Calculated lattice parameter a and density of crystals of space group P2_1 that contain silicon

The table lists lattice parameter a and density for 9 crystals of space group P2_1 that contain silicon. All values were calculated with PBEsol in Quantum ESPRESSO.

| crystal | a (Å) | density (g/cm³) |
|---|---|---|
| SiP2C | 6.6870 | 3.04 |
| Mg2SiSnN4 | 5.6269 | 4.30 |
| Ni4Si3Ge | 5.2013 | 6.70 |
| CoPdSi2 | 4.5896 | 7.55 |
| VCoSi2 | 4.5880 | 5.84 |
| Ba2SiGeO6 | 4.5726 | 4.80 |
| NiRuSi2 | 4.5575 | 7.50 |
| CoIrSi2 | 4.5563 | 10.67 |
| NiPdSi2 | 4.4984 | 7.27 |

The density is highest for CoIrSi2 (10.67 g/cm³) and lowest for SiP2C (3.04 g/cm³). Where the lattice parameter a is larger, the density is mostly lower. Compare Ni4Si3Ge and Ba2SiGeO6. For Ni4Si3Ge, the lattice parameter a is 5.2013 Å, for Ba2SiGeO6 it is 4.5726 Å. So the lattice parameter a of Ni4Si3Ge is larger. But the density of Ni4Si3Ge, 6.70 g/cm³, is higher than that of Ba2SiGeO6, 4.80 g/cm³. The lattice parameter a is almost equal for CoPdSi2 (4.5896 Å) and CoIrSi2 (4.5563 Å). The density is not: 7.55 g/cm³ for CoPdSi2, 10.67 g/cm³ for CoIrSi2. The mean density is 8.02 g/cm³ for the 3 crystals that contain cobalt. It is 5.60 g/cm³ for the rest.